This table gives calculated values of the effective hole mass and elastic constant C33 for 8 crystals that contain carbon. The calculations used LDA and were carried out in VASP.

```
crystal  structure  hole mass (mₑ)  C33 (GPa)
SiC         P6_3mc           0.639     561.80
TiSi3C4       P3m1           0.577     416.54
TiSiC2        P3m1           0.304     188.80
Al2CS         P3m1           0.551     182.79
TiSi2C3      I-4m2           0.708     336.09
HfSiC2        P3m1           0.783     246.30
Li2P2C      I4/mmm           0.259      27.79
Ga2CS         P3m1           0.364     179.78
```

In general, the elastic constant C33 tends to be higher where the effective hole mass is larger. One deviation concerns HfSiC2 and SiC. The effective hole mass is larger for HfSiC2, at 0.783 mₑ against 0.639 mₑ, but the elastic constant C33 of HfSiC2, 246.30 GPa, is lower than that of SiC, 561.80 GPa.